## Results for crystals that contain cadmium, Debye temperature, density, Young's modulus and mean nearest-neighbour distance

Below, the Debye temperature, density, Young's modulus and mean nearest-neighbour distance of 12 crystals that contain cadmium are shown. These values were obtained from PBE calculations in the unnamed plane-wave code.

```
crystal                elastic Debye temperature (K)  density (g/cm³)  Young's modulus (GPa)  mean nearest-neighbour distance (Å)
CdSnP2 (I-42d)                                 278.9              4.6                     74                               2.5615
ZnCd3SeS3 (Amm2)                               229.9              4.7                     52                               2.4772
Mg2Zn3CdO6 (P31m)                              403.5              4.9                    105                               2.0039
BeCd2Se2S (I-4m2)                              249.5              4.9                     60                               2.4323
Cd6Te3Se2S (Cm)                                169.6              5.4                     38                               2.6941
CdHgS2 (Pmn2_1)                                187.2              5.9                     44                               2.5733
AlInCdO4 (R3m)                                 372.6              6.0                    110                               2.0160
Ba2Cd2BiAsF2 (P2_1/m)                          191.4              6.6                     49                               2.7595
Zn3CdO4 (Pm-3m)                                415.1              6.9                    143                               2.2346
ZnCd3O4 (Pm-3m)                                354.5              7.5                    125                               2.3412
CdPb4Te2Se3 (Cm)                               140.7              7.8                     36                               3.0791
Ti2CdPb (Pmmm)                                 273.2              8.7                    111                               2.9756
```

At the top of the range in Debye temperature stands Zn3CdO4, with 415.1 K. At the bottom stands CdPb4Te2Se3, with 140.7 K. Crystals with a higher Young's modulus mostly have a higher Debye temperature as well. This is a tendency, not a strict rule.

Against this tendency, the Debye temperature of ZnCd3O4 (354.5 K) is lower than that of Mg2Zn3CdO6 (403.5 K), although ZnCd3O4 has a higher Young's modulus (125 GPa against 105 GPa). A mean Debye temperature of 386.4 K is obtained for the 4 crystals that contain oxygen. The remaining crystals give 215.0 K. It cannot be concluded from calculations of this kind that every crystal listed can be made. Some of them exist only on paper.